Degree of spin polarisation near the Fermi level and maximum atomic spin moment across a set of crystals of three elements

We have now calculated the degree of spin polarisation near the Fermi level and maximum atomic spin moment for 17 crystals of three elements, using r2SCAN in the unnamed code, and the results are collected in the table. The crystal structures were relaxed beforehand with PBE.

<table>
<tr><th>crystal</th><th>degree of spin polarisation (%)</th><th>max. spin moment of an atom (μB)</th></tr>
<tr><td>TiTaO4 (I-4m2)</td><td>84</td><td>0.54</td></tr>
<tr><td>TaMoO4 (Cmmm)</td><td>83</td><td>1.58</td></tr>
<tr><td>SmHfSi (I4/mmm)</td><td>74</td><td>5.67</td></tr>
<tr><td>FeNi6Pt (P4/mmm)</td><td>67</td><td>3.17</td></tr>
<tr><td>FeCoPd2 (Pmmm)</td><td>63</td><td>3.33</td></tr>
<tr><td>Fe2Co3Ni3 (Pmmm)</td><td>63</td><td>3.04</td></tr>
<tr><td>NbCr3C4 (Pmmm)</td><td>61</td><td>2.06</td></tr>
<tr><td>Fe4CoNi (Amm2)</td><td>59</td><td>3.05</td></tr>
<tr><td>VTeO (Cmmm)</td><td>58</td><td>1.56</td></tr>
<tr><td>Fe3CoB2 (Fmm2)</td><td>58</td><td>2.50</td></tr>
<tr><td>TiCo4Ge (P-6m2)</td><td>45</td><td>1.47</td></tr>
<tr><td>NiMoSi (half-Heusler)</td><td>38</td><td>1.14</td></tr>
<tr><td>Fe2CoNi5 (Pmmm)</td><td>29</td><td>3.15</td></tr>
<tr><td>ScFeGe (P-62m)</td><td>18</td><td>2.88</td></tr>
<tr><td>Ni2Pd2Pt3 (R3m)</td><td>15</td><td>1.10</td></tr>
<tr><td>Zr6MnTe2 (P-62m)</td><td>8</td><td>2.52</td></tr>
<tr><td>VFeB2 (Amm2)</td><td>3</td><td>2.04</td></tr>
</table>

Put side by side, the maximum atomic spin moment and degree of spin polarisation near the Fermi level values show no clear pattern. The 3 crystals that contain oxygen have a mean maximum atomic spin moment of 1.23 μB, compared with 2.65 μB for the rest. None of the other crystals reaches the maximum atomic spin moment of SmHfSi, which is 5.67 μB, and none goes below that of TiTaO4, which is 0.54 μB. With a maximum atomic spin moment of 3.17 μB for FeNi6Pt and 3.15 μB for Fe2CoNi5, the two are close, yet the degree of spin polarisation near the Fermi level is 67 % for FeNi6Pt and 29 % for Fe2CoNi5.